Computed elastic constant C13, elastic constant C33 and shear modulus of crystals that contain nitrogen

For 11 crystals that contain nitrogen, I calculated the elastic constant C13, elastic constant C33 and shear modulus with PET-OMat-S, using UPET. The values are collected below.

\begin{tabular}{lrrr}
\hline
crystal & C13 (GPa) & C33 (GPa) & shear modulus (GPa) \\
\hline
Ta2Nb2CrN5 (P-6m2) & 129.52 & 733 & 177.4 \\
Zr2Ru3N5 (R-3m) & 190.63 & 391 & 148.5 \\
ZrCrCN (P4/mmm) & 90.53 & 548 & 132.6 \\
Sc5Ga2N7 (R-3m) & 85.31 & 411 & 126.0 \\
Zr2TaN3 (I4/mmm) & 131.64 & 483 & 108.8 \\
Y2GaN3 (I4/mmm) & 98.05 & 265 & 97.5 \\
YAlInN3 (P3m1) & 80.88 & 357 & 80.9 \\
LaAl2N3 (P-3m1) & 89.11 & 426 & 64.9 \\
Cu3Ag3N2 (P-4m2) & 43.32 & 165 & 23.3 \\
ZrWSiN (R3m) & 170.50 & 224 & 18.3 \\
In8Sb3As4N (P3m1) & 27.13 & 85 & 13.1 \\
\hline
\end{tabular}

On the whole, the elastic constant C33 follows the shear modulus: where the shear modulus is higher, the elastic constant C33 is usually higher too. One departure from the trend: Zr2Ru3N5 has a higher shear modulus than Zr2TaN3 (148.5 GPa versus 108.8 GPa), while its elastic constant C33 is lower (391 GPa versus 483 GPa). Y2GaN3 and LaAl2N3 form a further exception: Y2GaN3 has the higher shear modulus (97.5 GPa against 64.9 GPa), yet its elastic constant C33 of 265 GPa is lower than the 426 GPa of LaAl2N3. The shear modulus ranges from 13.1 GPa for In8Sb3As4N to 177.4 GPa for Ta2Nb2CrN5.